Computed with LDA (VASP): maximum shift of a host atom, defect formation energy and outward shift of the neighbours for 10 point defects in crystals that contain antimony.

```
crystal       crystal structure                                                       defect  max. shift of a host atom (Å)  defect formation energy (eV)  mean outward shift of neighbours (Å)
AlGa3In2Sb6                P3m1                   In vacancy (site 2 of 2), cell of 35 atoms                            0.5                         1.607                                  -0.5
Al3Ga2Sb5                   R3m                   Sb vacancy (site 2 of 5), cell of 29 atoms                            0.8                         3.277                                  -0.4
In2SbP                    P-4m2             P-on-In antisite (next to 4 P), cell of 32 atoms                            0.2                         2.014                                  -0.2
BiSb3Te6                      –     Sb-on-Te antisite (site 5 of 6), sheet, cell of 20 atoms                            0.1                         0.978                                  -0.1
Sb4Te3Se3                    Cm                   Se vacancy (site 3 of 3), cell of 29 atoms                            0.4                         1.879                                  -0.1
In2SbAs3                  P-6m2                          In-on-Sb antisite, cell of 24 atoms                            0.0                        -0.323                                   0.0
AlGaIn2SbAs3                 Pm  As-on-In antisite (next to 2 As and 2 Sb), cell of 32 atoms                            0.1                         1.240                                   0.0
Al2GaSbAs2                 P3m1  Ga-on-Al antisite (next to 1 As and 3 Sb), cell of 24 atoms                            0.0                         0.063                                   0.0
Ga2SbAs                   P-4m2            Sb-on-As antisite (site 1 of 2), cell of 24 atoms                            0.1                         0.390                                   0.1
Ga5InSbAs5                 P3m1            Sb-on-Ga antisite (site 5 of 5), cell of 36 atoms                            0.3                         1.951                                   0.3
```

The defect formation energy ranges from -0.323 eV for the In-on-Sb antisite in In2SbAs3 to 3.277 eV for the Sb vacancy in Al3Ga2Sb5. Crystals with a higher defect formation energy mostly have a larger maximum shift of a host atom too. The P-on-In antisite in In2SbP breaks the pattern relative to the In vacancy in AlGa3In2Sb6, with a higher defect formation energy (2.014 eV vs 1.607 eV) but a smaller maximum shift of a host atom (0.2 Å vs 0.5 Å). Energies refer to neutral defects, and the pure elements serve as the reservoir for exchanged atoms.